Calculated maximum zone-centre phonon frequency without LO shift, volume per atom and density of crystals that contain tellurium

For 9 crystals that contain tellurium, the maximum zone-centre phonon frequency without LO shift, volume per atom and density come from calculations with PET-MAD-S 1.6 in UPET. The table collects them.

```
crystal,structure,"max. phonon at Γ, no LO shift (cm⁻¹)",volume per atom (Å³),density (g/cm³)
RbTlTe,Pnma,117.3,42.4,5.451
Hg3Pb3Te4Se2,P3m1,152.0,38.9,6.728
ZnHg3Te4,Amm2,162.6,33.7,7.263
K2YTe2F,Cmmm,184.4,31.2,3.910
Mg2Zn3Te4Se,Imm2,314.9,29.1,4.756
Mg5Te4S,I4/mmm,346.4,24.8,4.442
PtReTe2S2,Imm2,412.9,23.9,8.128
Zn6Te5Se,P-3m1,158.5,22.7,6.767
GaInTe2H2,Pmm2,1390.6,19.6,6.246
```

The maximum zone-centre phonon frequency without LO shift and the volume per atom tend to move in opposite directions. A higher maximum zone-centre phonon frequency without LO shift usually comes with a smaller volume per atom. An exception to the trend: Mg2Zn3Te4Se has a higher maximum zone-centre phonon frequency without LO shift than Zn6Te5Se (314.9 cm⁻¹ against 158.5 cm⁻¹), but a larger volume per atom (29.1 Å³ against 22.7 Å³). The highest maximum zone-centre phonon frequency without LO shift belongs to GaInTe2H2, at 1390.6 cm⁻¹. The lowest belongs to RbTlTe, at 117.3 cm⁻¹.